The table below lists the band gap and electron affinity of 10 films that contain indium, all calculated with PBE in VASP. These calculations start from structures that had already been relaxed with another method, PBEsol.

```json
[
  {"crystal": "AlInSbAs(11-20)", "crystal structure": "R3m", "film": "6.5 Å", "band gap (eV)": 0.2, "electron affinity (eV)": 4.678},
  {"crystal": "AlInTeC(11-20)", "crystal structure": "R3m", "film": "5.8 Å", "band gap (eV)": 0.4, "electron affinity (eV)": 4.287},
  {"crystal": "ScInN2(11-20)", "crystal structure": "R-3m", "film": "9.8 Å", "band gap (eV)": 0.5, "electron affinity (eV)": 3.729},
  {"crystal": "In2PN(11-20)", "crystal structure": "R3m", "film": "7.6 Å", "band gap (eV)": 0.6, "electron affinity (eV)": 4.503},
  {"crystal": "GaIn2As3(11-20)", "crystal structure": "P3m1", "film": "8.4 Å", "band gap (eV)": 1.0, "electron affinity (eV)": 3.936},
  {"crystal": "In3As2P(11-20)", "crystal structure": "P3m1", "film": "8.5 Å", "band gap (eV)": 1.0, "electron affinity (eV)": 3.967},
  {"crystal": "Al5InP6(010)", "crystal structure": "Cm", "film": "17.6 Å", "band gap (eV)": 1.1, "electron affinity (eV)": 4.483},
  {"crystal": "In2O3(0001)", "crystal structure": "R-3c", "film": "4.8 Å", "band gap (eV)": 1.3, "electron affinity (eV)": 4.297},
  {"crystal": "In2SbP(11-20)", "crystal structure": "R3m", "film": "4.4 Å", "band gap (eV)": 1.5, "electron affinity (eV)": 3.557},
  {"crystal": "InHO2(100)", "crystal structure": "Pmn2_1", "film": "4.9 Å", "band gap (eV)": 1.6, "electron affinity (eV)": 4.495}
]
```

No crystal in the table exceeds the electron affinity of AlInSbAs(11-20), at 4.678 eV, and none falls below that of In2SbP(11-20), at 3.557 eV. In this table, band gap and electron affinity show no clear connection.